## The transverse speed of sound, elastic constant C33, shear modulus and minimum optical phonon frequency of crystals of space group P4/mmm

This table gives the transverse speed of sound, elastic constant C33, shear modulus and minimum optical phonon frequency of 14 crystals of space group P4/mmm. The figures were calculated, using PET-OMAD-S within UPET 0.3.1.

\begin{tabular}{lrrrr}
\hline
crystal & transverse speed of sound (km/s) & C33 (GPa) & shear modulus (GPa) & min. optical phonon at Γ (cm⁻¹) \\
\hline
Cs2YAgI6 & 1.18 & 17 & 6.6 & 14 \\
CsCdIBr2 & 1.65 & 50 & 13.4 & 14 \\
CdPbSe2 & 1.80 & 121 & 25.2 & 25 \\
Cd3SnSe4 & 2.00 & 123 & 27.4 & 29 \\
BaSrBi6 & 1.40 & 62 & 19.0 & 37 \\
LuYMg6 & 2.20 & 42 & 17.0 & 38 \\
InAg6Pb & 1.30 & 103 & 18.4 & 50 \\
GaPt6Sb & 1.73 & 268 & 54.4 & 58 \\
InAg6Si & 1.47 & 121 & 21.1 & 67 \\
Co2RuSi3 & 3.43 & 414 & 89.3 & 109 \\
MgZn2Cu & 2.22 & 81 & 31.1 & 130 \\
HfNbCN & 3.75 & 628 & 154.0 & 160 \\
CuIr & 2.23 & 271 & 82.1 & 164 \\
TiAl & 3.96 & 168 & 61.8 & 268 \\
\hline
\end{tabular}

As a general trend, a crystal with a higher elastic constant C33 tends to have a higher shear modulus too. Compare InAg6Si with MgZn2Cu. The elastic constant C33 is 121 GPa for InAg6Si and 81 GPa for MgZn2Cu, so InAg6Si has the higher elastic constant C33, but its shear modulus is lower: 21.1 GPa against 31.1 GPa. The elastic constant C33 ranges from 17 GPa for Cs2YAgI6 up to 628 GPa for HfNbCN. A word of caution: calculations like these cannot establish that every crystal listed can be made, and some exist only on paper.